**Crystals of two elements and their Poisson's ratio and transverse speed of sound**

I calculated the Poisson's ratio and transverse speed of sound of 20 crystals of two elements with MACE-MPA-0, running MACE 0.3.16, and set out the values in the table below.

| crystal | structure | Poisson's ratio | transverse speed of sound (km/s) |
|---|---|---|---|
| LaGa3 | Cu3Au type | 0.2167 | 2.462 |
| SiGe | P-6m2 | 0.2480 | 3.542 |
| Ru3Mo | Cu3Au type | 0.2584 | 3.824 |
| TaP4 | P4/mmm | 0.2645 | 3.368 |
| CaGe2 | CdI2 type | 0.2736 | 2.502 |
| Ni3Si | Cu3Au type | 0.3004 | 3.507 |
| InAs | wurtzite | 0.3148 | 2.049 |
| AlAs | wurtzite | 0.3225 | 3.095 |
| CsHg2 | cubic Laves | 0.3308 | 0.610 |
| CdCo | P6/mmm | 0.3388 | 1.964 |
| CuI | zinc blende | 0.3391 | 1.566 |
| CdPt3 | Cu3Au type | 0.3473 | 1.817 |
| TiO | rock salt | 0.3531 | 3.593 |
| AlSb | NiAs type | 0.3556 | 1.771 |
| Cu5W | R-3c | 0.3691 | 2.182 |
| PdS | P4_2/m | 0.3743 | 2.209 |
| MgGa3 | Cu3Au type | 0.3929 | 1.440 |
| Zn3Au | Cu3Au type | 0.4010 | 1.358 |
| GaIr | CsCl type | 0.4124 | 1.730 |
| HgO | wurtzite | 0.4583 | 0.853 |

- On the whole, crystals with a higher Poisson's ratio have a lower transverse speed of sound, although there are exceptions.
- Consider PdS and CsHg2. The Poisson's ratio is 0.3743 for PdS and 0.3308 for CsHg2, so PdS has the higher Poisson's ratio. Its transverse speed of sound, however, is higher: 2.209 km/s, as against 0.610 km/s.
- A further exception concerns TiO and LaGa3: TiO has the higher Poisson's ratio (0.3531 against 0.2167), yet its transverse speed of sound of 3.593 km/s is higher than the 2.462 km/s of LaGa3.
- With a Poisson's ratio of 0.3473, CdPt3 is very close to TiO at 0.3531. The transverse speed of sound, on the other hand, is 1.817 km/s for CdPt3 and 3.593 km/s for TiO.
- The Poisson's ratio ranges from 0.2167 for LaGa3 to 0.4583 for HgO.